**The elastic constant C11, density and elastic constant C12 of crystals that contain silver**

For 9 crystals that contain silver we tabulate the elastic constant C11, density and elastic constant C12. These are computed results, obtained with PBEsol using VASP.

| crystal | structure | C11 (GPa) | density (g/cm³) | C12 (GPa) |
|---|---|---|---|---|
| Ag3Pd | P-6m2 | 211 | 11.12 | 117.34 |
| InAg2Ge | Heusler | 75 | 8.83 | 89.83 |
| LaAg3 | Fm-3m | 79 | 8.82 | 74.05 |
| YAg2 | I4/mmm | 106 | 8.24 | 79.98 |
| GaAgO2 | P6_3/mmc | 244 | 7.29 | 90.31 |
| AgF | rock salt | 90 | 7.25 | 72.06 |
| AlAg | WC type | 146 | 6.92 | 81.99 |
| AgBr | zinc blende | 39 | 5.40 | 35.50 |
| MgAgP | P4/nmm | 140 | 5.23 | 45.16 |

For the density, the extremes are Ag3Pd (11.12 g/cm³) and MgAgP (5.23 g/cm³), the former being the highest and the latter the lowest. The elastic constant C12 and the density tend to rise together: a higher elastic constant C12 mostly goes with a higher density. The trend does not hold for GaAgO2 and LaAg3. Although the elastic constant C12 of GaAgO2 is higher (90.31 GPa against 74.05 GPa), its density of 7.29 g/cm³ is lower than the 8.82 g/cm³ of LaAg3.